### Calculated bulk modulus, shear modulus and density across crystals that contain aluminium

The values of bulk modulus, shear modulus and density in the table come from PET-OMat-S calculations in UPET 0.3.1 on 19 crystals that contain aluminium.

```
crystal	structure	bulk modulus (GPa)	shear modulus (GPa)	density (g/cm³)
Hf3Ti3Al6C10	P-3m1	196.1	144.9	6.37
Sc2AlInN4	Cm	192.1	119.4	5.35
Sc3AlIn2N6	C2/m	183.8	118.4	5.69
AlBAsN	P3m1	137.1	95.5	4.15
NbAl6W	Cmmm	132.1	89.3	5.85
TaNbAl2O8	Imm2	205.6	87.0	5.92
Ta3AlNi8	R3m	212.2	84.8	11.39
Al5PtRh4	P4/m	187.2	78.1	8.95
AlBP2	P3m1	101.2	74.7	2.56
AlNi6Au	P4/mmm	183.2	70.5	10.05
AlCoCu	P3m1	132.3	52.7	6.68
Al4GaInB2P8	Pm	88.6	52.1	3.09
Al4CuPd	P4/mmm	98.8	45.0	4.53
Al2Cu3Ru3	R-3m	183.2	43.9	8.67
Al5Sb3AsP	R3m	55.8	31.6	3.75
AlCd2O4	spinel	129.7	31.5	5.82
AlGa8InSb10	Pm	43.0	27.0	5.19
Al3Ni5Ge2	P4/mmm	143.8	26.4	6.97
AlAgS2	P3m1	76.0	11.0	4.41
```

At 11.39 g/cm³, the density of Ta3AlNi8 exceeds that of every other crystal here, and at 2.56 g/cm³, the density of AlBP2 falls below all the rest. Crystals with a higher density mostly have a higher bulk modulus as well.

AlCoCu and Sc2AlInN4 run against this tendency: AlCoCu has the higher density of the two (6.68 g/cm³ against 5.35 g/cm³), yet its bulk modulus, 132.3 GPa, is lower than that of Sc2AlInN4, 192.1 GPa. AlNi6Au and TaNbAl2O8 likewise break the pattern. AlNi6Au shows the higher density, 10.05 g/cm³ compared with 5.92 g/cm³, but its bulk modulus is lower, at 183.2 GPa compared with 205.6 GPa for TaNbAl2O8. The 3 crystals that contain nickel have a mean density of 9.47 g/cm³, the others one of 5.44 g/cm³.